Here are 6 cobalt vacancies with their outward shift of the neighbours and maximum atomic spin moment. None of these numbers were measured. They come from PBEsol calculations run in Quantum ESPRESSO.

| crystal | crystal structure | defect | mean outward shift of neighbours (Å) | max. spin moment of an atom (μB) |
|---|---|---|---|---|
| Cr2CoO4 | spinel | Co vacancy, cell of 27 atoms | 0.10 | 2.279 |
| NaCoO2 | R-3m | Co vacancy, cell of 27 atoms | 0.21 | 0.349 |
| Co | fcc | Co vacancy, cell of 26 atoms | 0.00 | 1.758 |
| CoNi | R-3m | Co vacancy, cell of 31 atoms | -0.03 | 1.777 |
| TiCo2 | cubic Laves | Co vacancy, cell of 23 atoms | -0.07 | 0.693 |
| MgCo4O8 | R3m | Co vacancy (4-fold site), cell of 25 atoms | 0.14 | 2.543 |

The outward shift of the neighbours and the maximum atomic spin moment vary here without a clear connection. The Co vacancy in NaCoO2 has the largest outward shift of the neighbours in the table, at 0.21 Å. The Co vacancy in TiCo2 has the smallest, at -0.07 Å. 3 crystals in the table contain oxygen. Their mean outward shift of the neighbours is 0.15 Å. For the rest, it is -0.03 Å.